**Surface energy, band gap and electron affinity in a set of films that contain tellurium**

The table below gives the surface energy, band gap and electron affinity of 7 films that contain tellurium. I calculated all values with PBEsol in GPAW 26.7.0.

| crystal | crystal structure | film | surface energy (J/m²) | band gap (eV) | electron affinity (eV) |
|---|---|---|---|---|---|
| LiSbTe2(100) | P-42_1m | 14.6 Å | 0.208 | 0.50 | 4.4 |
| GaCuTeS(11-20) | R3m | 7.9 Å | 0.320 | 0.71 | 4.1 |
| Cd3HgTe4(010) | Cm | 11.5 Å | 0.215 | 1.21 | 4.1 |
| Ga2GeTe(110) | I-42d | 4.2 Å | 0.487 | 1.11 | 3.9 |
| Cd2HgTeS2(11-20) | P3m1 | 8.6 Å | 0.239 | 1.18 | 4.3 |
| Pb2TeSe(11-20) | R-3m | 4.4 Å | 0.265 | 1.23 | 3.5 |
| ScCoTe(110) | half-Heusler | 4.2 Å | 1.341 | 0.19 | 3.3 |

At 1.341 J/m², the surface energy of ScCoTe(110) is the highest in the set. The lowest surface energy belongs to LiSbTe2(100), with 0.208 J/m². A higher surface energy usually goes with a smaller electron affinity in this table. GaCuTeS(11-20) does not fit this tendency: its surface energy is higher than that of Pb2TeSe(11-20) (0.320 J/m² against 0.265 J/m²), yet its electron affinity is larger (4.1 eV against 3.5 eV).